For 12 crystals that contain selenium, the table gives the volume per atom and density. These are calculated values, obtained with PBE in VASP 6.6.1. Volumes from PBE tend to come out a little larger than measured ones, which makes the densities a little too low.

```
crystal    structure  volume per atom (Å³)  density (g/cm³)
Si4Se3          I4mm                  27.1              3.1
Be3Se2O        P-3m1                  17.3              3.2
LiSe6         P6/mmm                  32.3              3.5
Ti4Se          F-43m                  20.9              4.3
SiSe4          I-43m                  25.2              4.5
Zn4Se3S        P-4m2                  22.8              4.8
Ge2SnSe3      I4/mmm                  24.5              5.6
BiSe4          Fd-3m                  28.4              6.1
InSe3     Cu3Au type                  22.7              6.4
PbSe        P6_3/mmc                  36.8              6.5
Ge2Sb2Se      P4/mbm                  23.8              6.5
WSe2        fluorite                  19.9              9.5
```

- In this table, PbSe has the largest volume per atom, at 36.8 Å³, and Be3Se2O the smallest, at 17.3 Å³.
- Across the table, the volume per atom does not follow the density in any obvious way.
- A useful relation: density equals mean atomic mass over volume per atom. Taking the mass in u and the volume in Å³, one multiplies by 1.6605 to obtain g/cm³.
- The density of InSe3 (6.4 g/cm³) is close to that of PbSe (6.5 g/cm³), yet their volume per atom differs clearly, at 22.7 Å³ and 36.8 Å³.